Calculations with MACE-MPA-0+D3(BJ) in MACE were carried out for 13 crystals of space group F-43m that contain oxygen. The table gives the resulting lattice parameter a and density. The mean atomic mass is not a product of the calculations. It is fixed by the chemical formula.

```
crystal,mean atomic mass (u),a (Å),density (g/cm³)
TaPbSbO6,67.3,7.9453,8.024
SrEuZrHfO6,60.5,8.2868,7.065
HgSO4,49.4,8.5501,3.152
SrLaTaZnO6,56.9,8.0198,7.325
SiGeO4,27.5,7.7055,2.391
ZnSO4,26.9,7.8766,2.194
BaTaSbO6,59.6,8.0044,6.942
SrTaSbO6,54.0,7.9182,6.507
CaTaSbO6,48.8,7.8743,5.969
CsClO4,38.7,7.9642,3.055
BaCaHfSnO6,57.1,8.2281,6.804
BaSrZrPdO6,51.9,8.1797,6.294
HfSiO4,45.1,8.2337,3.220
```

There is a general tendency for the mean atomic mass to be higher in crystals whose density is higher. SrLaTaZnO6 and BaTaSbO6 run against this tendency. SrLaTaZnO6 has the higher density of the two (7.325 g/cm³ against 6.942 g/cm³), yet its mean atomic mass is lower (56.9 u against 59.6 u). Density follows from the mean atomic mass and the volume per atom. For BaTaSbO6 the larger volume per atom, 14.2 Å³ against 12.9 Å³ for SrLaTaZnO6, more than compensates for its heavier atoms, so BaTaSbO6 is the less dense. TaPbSbO6 shows the highest density, 8.024 g/cm³, whereas ZnSO4 shows the lowest, 2.194 g/cm³.